**The maximum shift of a host atom and density of states near the Fermi level of point defects in crystals that contain titanium**

I ran PBEsol calculations in the unnamed plane-wave code for 15 point defects in crystals that contain titanium, and the table gives the maximum shift of a host atom and density of states near the Fermi level that came out of them.

| crystal | crystal structure | defect | max. shift of a host atom (Å) | DOS within 0.4 eV of the Fermi level (states/eV per atom) |
|---|---|---|---|---|
| Ti4Ni3IrSi4 | Pm | Ti vacancy (next to 2 Ir, 4 Ni and 5 Si), cell of 23 atoms | 0.12 | 0.70 |
| Ti4Si3Ge | P2/m | Si vacancy (site 1 of 3), cell of 31 atoms | 0.11 | 0.66 |
| Hf2Ti5IrSi8 | Pm | Ti vacancy (site 1 of 5), cell of 31 atoms | 0.19 | 0.44 |
| ZrTi5N6 | C2/m | N vacancy (next to 5 Ti and 1 Zr), cell of 35 atoms | 0.11 | 0.40 |
| Ti4Al2WC3 | R3m | Ti vacancy (site 4 of 4), cell of 39 atoms | 0.06 | 0.39 |
| HfTi3N4 | C2/m | O interstitial, cell of 33 atoms | 0.36 | 0.37 |
| Ti3Ta3Al2C4 | P-3m1 | Ti interstitial, cell of 49 atoms | 1.75 | 0.36 |
| TiTaNbO6 | C2/m | Nb-on-Ta antisite (site 1 of 2), cell of 36 atoms | 0.07 | 0.35 |
| TiTaNb2C4 | P4mm | C vacancy (next to 5 Nb and 1 Ti), cell of 31 atoms | 0.09 | 0.34 |
| Zr2HfTi3N6 | Cm | Zr vacancy (site 2 of 2), cell of 35 atoms | 0.11 | 0.33 |
| HfTi2VO8 | Cmm2 | O vacancy (site 4 of 4), cell of 23 atoms | 0.44 | 0.32 |
| Ti2CN | R-3m | H interstitial, cell of 29 atoms | 0.10 | 0.31 |
| Ti6AlSiC4 | P-6m2 | H interstitial, cell of 49 atoms | 0.15 | 0.31 |
| ZrHfTiN3 | Imm2 | Hf vacancy, cell of 29 atoms | 0.16 | 0.29 |
| ZrHf2TiC2N2 | P4/mmm | C vacancy, cell of 31 atoms | 0.11 | 0.29 |

As far as this table goes, the maximum shift of a host atom does not follow the density of states near the Fermi level in any recognisable way. The mean maximum shift of a host atom is 0.65 Å for the 3 crystals that contain aluminium and 0.16 Å for all other crystals here. Of all the crystals here, the Ti interstitial in Ti3Ta3Al2C4 has the largest maximum shift of a host atom (1.75 Å), while the Ti vacancy in Ti4Al2WC3 has the smallest (0.06 Å).